### Point defects in crystals that contain platinum: outward shift of the neighbours, maximum shift of a host atom, density of states near the Fermi level and defect formation energy

The table lists outward shift of the neighbours, maximum shift of a host atom, density of states near the Fermi level and defect formation energy for 9 point defects in crystals that contain platinum. All values were obtained from LDA calculations in VASP.

| crystal | crystal structure | defect | mean outward shift of neighbours (Å) | max. shift of a host atom (Å) | DOS within 0.4 eV of the Fermi level (states/eV per atom) | defect formation energy (eV) |
|---|---|---|---|---|---|---|
| PtIr | R-3m | Pt vacancy, cell of 31 atoms | −0.1 | 0.10 | 1.2 | 1.147 |
| YPt2 | cubic Laves | Pt-on-Y antisite, cell of 24 atoms | −0.1 | 0.34 | 0.6 | 3.463 |
| In2Pt10AsP | Pmmm | P-on-In antisite, cell of 28 atoms | 0.0 | 0.08 | 0.3 | 2.087 |
| TiPd2PtSi4 | Pm | Si-on-Pt antisite, cell of 32 atoms | 0.0 | 0.36 | 0.4 | 2.429 |
| VPt2Si3 | Pmc2_1 | V-on-Si antisite (9-fold site), cell of 24 atoms | 0.0 | 0.09 | 0.4 | 1.517 |
| SrPt2 | cubic Laves | Pt vacancy, cell of 23 atoms | 0.0 | 0.07 | 0.5 | 2.270 |
| Al5Ni2Cu2Pt | P3m1 | Al-on-Cu antisite (next to 7 Al, 3 Cu and 1 Pt), cell of 30 atoms | 0.1 | 0.19 | 0.3 | −0.240 |
| Pt6SiGe2 | P-62m | Pt-on-Ge antisite, cell of 27 atoms | 0.1 | 0.81 | 0.4 | 1.859 |
| Mg2PtSi | P6_3/mmc | Pt-on-Si antisite, cell of 32 atoms | 0.2 | 0.21 | 0.2 | 0.029 |

- A larger outward shift of the neighbours mostly goes with a lower density of states near the Fermi level, though not in every case.
- Compared with the P-on-In antisite in In2Pt10AsP, the Pt-on-Ge antisite in Pt6SiGe2 has a larger outward shift of the neighbours (0.1 Å versus 0.0 Å) and yet a higher density of states near the Fermi level (0.4 states/eV per atom versus 0.3 states/eV per atom).
- With 1.2 states/eV per atom, the density of states near the Fermi level of the Pt vacancy in PtIr is the highest in the set. At the other end, the Pt-on-Si antisite in Mg2PtSi has 0.2 states/eV per atom.

All defects are neutral, and their energies refer to atoms exchanged with the pure elements.